Here you find 11 crystals that contain zinc with their bulk modulus, formation energy, shear modulus and minimum direct gap, each calculated with PBE+D3(BJ) in SIESTA 5.4.2.

```
crystal,structure,bulk modulus (GPa),formation energy (eV/atom),shear modulus (GPa),minimum direct gap (eV)
ZnHgS2,P3m1,64,-0.58,17.70,0.595
MgZn3Te2S2,P3m1,54,-0.67,19.49,0.620
MgZn3Se4,Pmm2,55,-0.72,21.44,1.663
ZnSiN2,R-3m,257,-0.73,148.99,3.006
ZnSn3O4,Pmm2,24,-1.24,14.92,1.742
Zn3CdO4,P-43m,155,-1.44,30.14,0.480
MgZn6O7,Imm2,146,-1.63,37.85,1.103
CaZn3O4,P-43m,106,-1.93,18.86,1.636
MgZnO2,I-42d,135,-2.06,41.53,2.077
MgZnO2,P3m1,130,-2.12,41.25,1.893
MgZnO2,R-3m,156,-2.20,84.92,2.932
```

Of all entries, ZnSiN2 shows the highest bulk modulus (257 GPa) and ZnSn3O4 the lowest (24 GPa). In general, a higher shear modulus goes with a higher bulk modulus in this table. MgZn3Te2S2 and ZnHgS2 go against the tendency. The shear modulus of MgZn3Te2S2 is higher (19.49 GPa, compared with 17.70 GPa), and still its bulk modulus is lower: 54 GPa compared with 64 GPa.